# Comparison of effective hole mass and minimum optical phonon frequency across crystals that contain aluminium

Each row gives the calculated effective hole mass and minimum optical phonon frequency for one of 10 crystals that contain aluminium. The calculations used PBEsol, run in VASP 6.6.1.

```
crystal	structure	hole mass (mₑ)	min. optical phonon at Γ (cm⁻¹)
Al3Ga2As2P3	Cm	0.2	76.2
LuSc2AlO6	P-6m2	1.1	-152.6
ZnAlInTe2S2	C2	0.3	56.1
Al3InSb2As2	Pmm2	0.1	45.4
Al4SbAs2P	P3m1	0.3	44.8
Al4SbAsP2	P-42m	0.3	81.7
MgZrAl2O6	Imm2	1.3	-108.8
ScAlO3	R-3c	0.9	-203.7
Ga3AlAs4	Pmm2	0.1	71.2
Y2AlBN4	Pm	1.5	-617.3
```

Al4SbAsP2 shows the highest minimum optical phonon frequency of the set, 81.7 cm⁻¹, and Y2AlBN4 the lowest, −617.3 cm⁻¹. A larger effective hole mass generally goes with a lower minimum optical phonon frequency. Al4SbAsP2 and Al3InSb2As2 depart from this. Al4SbAsP2 has the larger effective hole mass (0.3 mₑ against 0.1 mₑ), yet its minimum optical phonon frequency is higher (81.7 cm⁻¹ against 45.4 cm⁻¹). Likewise, the effective hole mass of MgZrAl2O6 is larger than that of ScAlO3 (1.3 mₑ against 0.9 mₑ), but its minimum optical phonon frequency, at −108.8 cm⁻¹, is higher than that of ScAlO3 (−203.7 cm⁻¹). Crystals that contain arsenic, 5 in number, show a mean minimum optical phonon frequency of 63.9 cm⁻¹, while the others show −205.3 cm⁻¹. Imaginary phonon frequencies are listed here as negative values. A structure with one or more of them is not stable in this form.